For 8 crystals that contain germanium we calculated the band gaps with HSE06, using the unnamed code, and the results are collected in the following table. Before these calculations, the structures were relaxed with a different method, PBEsol. The mean atomic mass in the table is not a result of the calculations. It follows directly from the formula.

```
crystal             band gap (eV)  mean atomic mass (u)
MgCoGeO4 (Imma)               3.3                 31.41
GeTe (NiAs type)              0.0                100.11
Sc2GeTe2Se2 (Imm2)            0.9                 82.24
Si4Ge (R3m)                   1.1                 36.99
MnNiGe (P6_3/mmc)             0.0                 62.09
LaAu2Ge2 (I4/mmm)             0.0                135.62
ZrGeO4 (P-4m2)                2.6                 37.98
InGe2SbTe5 (Cm)               0.0                113.32
```

Taking only the 3 crystals that contain tellurium, we get a mean band gap of 0.3 eV. The other crystals give 1.4 eV. On the whole, the band gap goes down as the mean atomic mass goes up: where the mean atomic mass is higher, the band gap tends to be smaller. Sc2GeTe2Se2 and MnNiGe go against this. Although Sc2GeTe2Se2 has the higher mean atomic mass of the two, 82.24 u against 62.09 u, its band gap is larger, 0.9 eV against 0.0 eV.